The work function and density of states near the Fermi level of sheets that contain tellurium

Here we collect calculated values of the work function and density of states near the Fermi level for 6 sheets that contain tellurium. Every value comes from optB88-vdW calculations run in VASP 6.6.1. Before these calculations, the structures were relaxed using PBE+D3(BJ), which is not the method used for the values here.

```json
[
  {"crystal": "WMoTe4", "form": "3 layers", "work function (eV)": 4.643, "DOS within 0.2 eV of the Fermi level (states/eV per atom)": 0.25},
  {"crystal": "VPtTe2Se2", "form": "2 layers", "work function (eV)": 4.843, "DOS within 0.2 eV of the Fermi level (states/eV per atom)": 0.52},
  {"crystal": "WMoTe2S2", "form": "single layer", "work function (eV)": 5.017, "DOS within 0.2 eV of the Fermi level (states/eV per atom)": 0.35},
  {"crystal": "HfTeSe", "form": "parallel, Te over Se", "work function (eV)": 5.057, "DOS within 0.2 eV of the Fermi level (states/eV per atom)": 0.21},
  {"crystal": "ZrTe2", "form": "2 layers", "work function (eV)": 5.108, "DOS within 0.2 eV of the Fermi level (states/eV per atom)": 0.31},
  {"crystal": "Ge2P2Te", "form": "2 layers", "work function (eV)": 5.260, "DOS within 0.2 eV of the Fermi level (states/eV per atom)": 0.41}
]
```

The density of states near the Fermi level ranges from 0.21 states/eV per atom for HfTeSe up to 0.52 states/eV per atom for VPtTe2Se2. We find no clear pattern linking the density of states near the Fermi level to the work function in this set.